For 11 crystals of three elements, the volume per atom, minimum optical phonon frequency and elastic constant C13 were calculated with PBEsol in the unnamed code. The results are given in the following table.

\begin{tabular}{lrrrr}
\hline
crystal & structure & volume per atom (Å³) & min. optical phonon at Γ (cm⁻¹) & C13 (GPa) \\
\hline
CdPbSe2 & P4/mmm & 25.386 & 30.02 & 26 \\
Ca2In3As3 & P4mm & 23.078 & 46.40 & 25 \\
BaNiIr2 & R3m & 22.028 & 45.35 & 18 \\
Ta2CuIr & I4/mmm & 15.072 & 103.72 & 200 \\
YTlO3 & R32 & 14.456 & 101.36 & 100 \\
Fe2CoPt5 & I4/mmm & 13.819 & 51.00 & 191 \\
LaSc2N3 & P-3m1 & 13.209 & 79.48 & 99 \\
Hf3C2N & P-3m1 & 11.990 & 104.39 & 132 \\
Ti3AlN4 & P3m1 & 11.540 & 117.82 & 170 \\
MoSiC2 & R3m & 11.471 & 135.54 & 121 \\
TaAlC2 & R-3m & 10.319 & 136.19 & 134 \\
\hline
\end{tabular}

A tendency is apparent: where the volume per atom is larger, the minimum optical phonon frequency is usually lower. This does not hold for Ta2CuIr and Fe2CoPt5. The volume per atom is 15.072 Å³ for Ta2CuIr and 13.819 Å³ for Fe2CoPt5, whereas the minimum optical phonon frequency is 103.72 cm⁻¹ for Ta2CuIr and 51.00 cm⁻¹ for Fe2CoPt5, so that the minimum optical phonon frequency of Ta2CuIr is higher. Averaged over the 3 crystals that contain carbon, the minimum optical phonon frequency is 125.37 cm⁻¹. For the others, the average is 71.89 cm⁻¹.